Worked example: change in volume per atom, density of states near the Fermi level and distance to the site's neighbours of point defects in crystals that contain nitrogen

Here we look at 7 point defects in crystals that contain nitrogen. Their change in volume per atom, density of states near the Fermi level and distance to the site's neighbours were calculated with PBE, using the unnamed code, and are collected in the table.

\begin{tabular}{lrrrrr}
\hline
crystal & crystal structure & defect & change in volume (\%) & DOS within 0.4 eV of the Fermi level (states/eV per atom) & mean distance to neighbours (Å) \\
\hline
TaNb2N3 & Amm2 & 11.1\% W & -0.278 & 0.08 & 2.20 \\
AlIn4Sb3N2 & R3m & Ge-doped, cell of 30 atoms & -1.891 & 0.26 & 2.66 \\
Zr8CN7 & C2/m & O-doped, cell of 32 atoms & 0.098 & 0.31 & 2.37 \\
Ti5C2N3 & C2/m & 11.1\% B & 1.113 & 0.32 & 2.17 \\
NbMoN2 & P-6m2 & 6.25\% C & 0.170 & 0.38 & 2.21 \\
MoN & P6\_3mc & C-doped, cell of 32 atoms & 0.178 & 0.44 & 2.17 \\
ZrHfN & Pmn2\_1 & 12.5\% C & 0.687 & 0.48 & 2.28 \\
\hline
\end{tabular}

The highest density of states near the Fermi level in the table is that of ZrHfN with 12.5% C, at 0.48 states/eV per atom. At the other end stands TaNb2N3 with 11.1% W, with 0.08 states/eV per atom. As a rule, the density of states near the Fermi level and the change in volume per atom rise together here, although the rule need not hold for every pair. Check C-doped MoN and Ti5C2N3 with 11.1% B for yourself. C-doped MoN has the higher density of states near the Fermi level (0.44 states/eV per atom, against 0.32 states/eV per atom for Ti5C2N3 with 11.1% B), yet its change in volume per atom (0.178 %) is smaller than that of Ti5C2N3 with 11.1% B (1.113 %).